**Table of elastic constant C44 and minimum optical phonon frequency for crystals of space group R3 that contain sulfur**

Values of elastic constant C44 and minimum optical phonon frequency for 8 crystals of space group R3 that contain sulfur follow. They were calculated with MACE-MPA-0 in MACE. Mean atomic masses follow from the formulas, not from the calculations.

| crystal | C44 (GPa) | mean atomic mass (u) | min. optical phonon at Γ (cm⁻¹) |
|---|---|---|---|
| Ni3SO6 | 82 | 30 | 178.6 |
| Al3GaS6 | 31 | 34 | 99.0 |
| MgZn5S6 | 25 | 45 | 72.3 |
| MnSnS3 | 15 | 54 | 48.5 |
| Mg6TeSeS4 | 14 | 40 | 53.5 |
| NbAlCd2S6 | 3 | 54 | 46.9 |
| LiCuBi2S6 | 12 | 68 | 56.4 |
| GaIn3S6 | 16 | 61 | 57.6 |

Ni3SO6 has the highest elastic constant C44 (82 GPa), NbAlCd2S6 the lowest elastic constant C44 (3 GPa). Where the minimum optical phonon frequency is higher, the elastic constant C44 is mostly higher as well. LiCuBi2S6 is an exception: its minimum optical phonon frequency is higher than that of MnSnS3 (56.4 cm⁻¹ against 48.5 cm⁻¹), yet its elastic constant C44 is lower (12 GPa against 15 GPa).